Results for crystals of space group P-4m2: maximum zone-centre phonon frequency without LO shift, minimum optical phonon frequency, effective electron mass and minimum direct gap

Each row of the table is one of 11 crystals of space group P-4m2. The columns hold maximum zone-centre phonon frequency without LO shift, minimum optical phonon frequency, effective electron mass and minimum direct gap, and these were computed in the unnamed code with r2SCAN.

\begin{tabular}{lrrrr}
\hline
crystal & max. phonon at Γ, no LO shift (cm⁻¹) & min. optical phonon at Γ (cm⁻¹) & electron mass (mₑ) & minimum direct gap (eV) \\
\hline
ZnCdSe2 & 196.37 & 54.49 & 0.11 & 1.30 \\
B2PN & 920.57 & 425.62 & 0.30 & 0.68 \\
HfGeO4 & 740.10 & -36.50 & 0.29 & 1.83 \\
ZnCdTe2 & 167.93 & 44.80 & 0.10 & 1.35 \\
Ga4P3N & 482.13 & 89.59 & 0.14 & 0.91 \\
Ga3CuP2S2 & 391.00 & 75.10 & 0.17 & 1.07 \\
Sr2CdSe2F2 & 306.30 & 61.02 & 0.30 & 2.45 \\
ZrGeO4 & 712.93 & -58.61 & 0.30 & 1.76 \\
MgZn2HgTe4 & 282.79 & 26.64 & 0.11 & 1.21 \\
Al2BiAs & 349.75 & 69.56 & 0.07 & 0.56 \\
Si3Ge4Sn & 398.48 & 62.42 & 0.29 & 0.49 \\
\hline
\end{tabular}

Most crystals with a higher minimum optical phonon frequency have a smaller minimum direct gap. This is a tendency, not a strict rule. Ga4P3N and Si3Ge4Sn go against this tendency. Ga4P3N has the higher minimum optical phonon frequency of the two (89.59 cm⁻¹ and 62.42 cm⁻¹), but its minimum direct gap of 0.91 eV is larger than that of Si3Ge4Sn, which is 0.49 eV. It helps to look at a subset. Among the crystals, 3 contain phosphorus. Their mean minimum optical phonon frequency is 196.77 cm⁻¹, against 27.98 cm⁻¹ for the remaining ones.

Some frequencies in the table are negative. By convention, these are imaginary frequencies, and they show that the structure is not stable in the form given here.